### Calculated formation energy and density of crystals of space group P-6m2 that contain sulfur

Listed below are the formation energy and density of 11 crystals of space group P-6m2 that contain sulfur, as calculated using PBEsol and the GPAW code. Unlike the other columns, the mean atomic mass is determined by the formula alone and is not a result of the calculations.

\begin{tabular}{lrrr}
\hline
crystal & mean atomic mass (u) & formation energy (eV/atom) & density (g/cm³) \\
\hline
BaSrZr2S6 & 60 & -1.77 & 4.169 \\
Y4As2S3 & 67 & -1.67 & 4.523 \\
CsLaTi2S6 & 56 & -1.47 & 4.393 \\
LiNbS2 & 41 & -1.15 & 4.351 \\
Sc2GaInS6 & 47 & -1.13 & 3.584 \\
Ta2SnPbS4 & 102 & -0.95 & 8.143 \\
Ba2Li2CS & 55 & -0.39 & 4.304 \\
Na4CaCS & 25 & 0.04 & 1.947 \\
InPS2 & 52 & 0.09 & 4.456 \\
Na4SrCS & 32 & 0.10 & 2.283 \\
SrCu4CS & 55 & 0.47 & 5.470 \\
\hline
\end{tabular}

There is a tendency for the mean atomic mass to increase along with the density: crystals with a higher density mostly have a higher mean atomic mass. An exception is InPS2: its density (4.456 g/cm³) is higher than that of BaSrZr2S6 (4.169 g/cm³), yet its mean atomic mass (52 u) is lower than that of BaSrZr2S6 (60 u). The lower density of BaSrZr2S6 relative to InPS2, despite its heavier atoms, follows from its larger volume per atom: 23.89 Å³ for BaSrZr2S6 and 19.55 Å³ for InPS2. Density being the ratio of mean atomic mass to volume per atom, no further explanation is needed. The density ranges from 1.947 g/cm³ for Na4CaCS to 8.143 g/cm³ for Ta2SnPbS4.